## Summary: maximum zone-centre phonon frequency without LO shift, formation energy, mean nearest-neighbour distance and density of crystals that contain sulfur

Using UPET with PET-MAD-S 1.6, I calculated the maximum zone-centre phonon frequency without LO shift, formation energy, mean nearest-neighbour distance and density of 14 crystals that contain sulfur, and these are the values.

```
crystal                max. phonon at Γ, no LO shift (cm⁻¹)  formation energy (eV/atom)  mean nearest-neighbour distance (Å)  density (g/cm³)
ZnS (rock salt)                                      100.55                      -0.713                               2.5301             4.99
KTa2AgS6 (Cmmm)                                      465.31                      -0.886                               2.5239             5.49
SrAu2SiS4 (I222)                                     492.57                      -0.957                               2.3082             5.60
Cd2Pb2TeSe2S (P4/mmm)                                172.14                      -0.537                               2.9061             7.32
Hg5Se2S3 (R3m)                                       267.74                      -0.232                               2.5997             7.57
Hg4SeS3 (Pmmm)                                       228.57                      -0.086                               2.7649             9.26
Ga6SbPS4 (C2/m)                                      260.09                      -0.353                               2.5317             5.17
CdSn4Te3S2 (I4mm)                                    215.02                      -0.334                               2.8700             5.91
Zr2HfNbS8 (C222)                                     417.57                      -1.535                               2.4881             4.35
AlPbS2F (P4/mmm)                                     436.31                      -1.602                               2.3312             6.00
Cd4Te2SeS (Pm)                                       251.43                      -0.653                               2.6516             5.46
Zn3TeSeS (P3m1)                                      308.43                      -0.778                               2.4279             5.12
GaGeBiS4 (I-4m2)                                     259.11                      -0.274                               2.5693             5.20
LuCuSeS (I4_1md)                                     327.74                      -1.338                               2.4696             7.20
```

The maximum zone-centre phonon frequency without LO shift ranges from 100.55 cm⁻¹ for ZnS to 492.57 cm⁻¹ for SrAu2SiS4. As a tendency, the crystals whose maximum zone-centre phonon frequency without LO shift is higher have a smaller mean nearest-neighbour distance. Compared with ZnS, Cd4Te2SeS has a higher maximum zone-centre phonon frequency without LO shift (251.43 cm⁻¹ against 100.55 cm⁻¹) and still a mean nearest-neighbour distance that is larger (2.6516 Å against 2.5301 Å). Taking the 3 crystals that contain cadmium separately, I get a mean maximum zone-centre phonon frequency without LO shift of 212.86 cm⁻¹. The other crystals average 324.00 cm⁻¹.